# Computed longitudinal speed of sound, elastic constant C13 and mean nearest-neighbour distance of crystals of two elements

For 6 crystals of two elements, the longitudinal speed of sound, elastic constant C13 and mean nearest-neighbour distance were computed at the SevenNet-0 level with SevenNet 0.13.0. The values are given in the table.

```
crystal  structure  longitudinal speed of sound (km/s)  C13 (GPa)  mean nearest-neighbour distance (Å)
V3Cu2       I4/mmm                                 6.3      197.1                               2.5527
RhW        WC type                                 4.9      221.6                               2.7481
CoCu8       I4/mmm                                 4.6      124.9                               2.5340
ScTe     NiAs type                                 4.1       59.0                               2.9485
PdPt        P4/mmm                                 3.9      163.1                               2.7745
MgAg          P3m1                                 3.7       40.9                               2.9114
```

The calculations placed V3Cu2 at the top of the range in longitudinal speed of sound, with 6.3 km/s, and MgAg at the bottom, with 3.7 km/s. Crystals with a higher elastic constant C13 mostly showed a higher longitudinal speed of sound as well. One deviation concerned RhW and V3Cu2. Although RhW had the higher elastic constant C13, with 221.6 GPa against 197.1 GPa, its longitudinal speed of sound (4.9 km/s) was lower than that of V3Cu2 (6.3 km/s).